Net spin moment per atom and volume per atom for a set of crystals that contain cobalt

The table below lists the net spin moment per atom and volume per atom of 8 crystals that contain cobalt, as calculated with PBE in VASP 6.6.1.

| crystal | structure | net moment per atom (μB) | volume per atom (Å³) |
|---|---|---|---|
| YFe4Co2Sn6 | Immm | 0.0 | 17.26 |
| Nb2FeCoS2 | Pm | 0.5 | 14.97 |
| Al6CoCu3 | P3m1 | 0.0 | 14.59 |
| Al2CoCu | P4mm | 0.1 | 13.05 |
| ZrCo3Si7 | R-3c | 0.0 | 13.05 |
| Sr3Co11B4 | P6/mmm | 0.5 | 12.63 |
| Co6AgIr | P-6m2 | 1.3 | 12.21 |
| CoCu | P4/nmm | 0.8 | 11.47 |

In most cases, the crystals whose net spin moment per atom is larger are those whose volume per atom is smaller. One exception is Nb2FeCoS2. Its net spin moment per atom of 0.5 μB exceeds the 0.0 μB of ZrCo3Si7, while its volume per atom, at 14.97 Å³, is larger than that of ZrCo3Si7, at 13.05 Å³.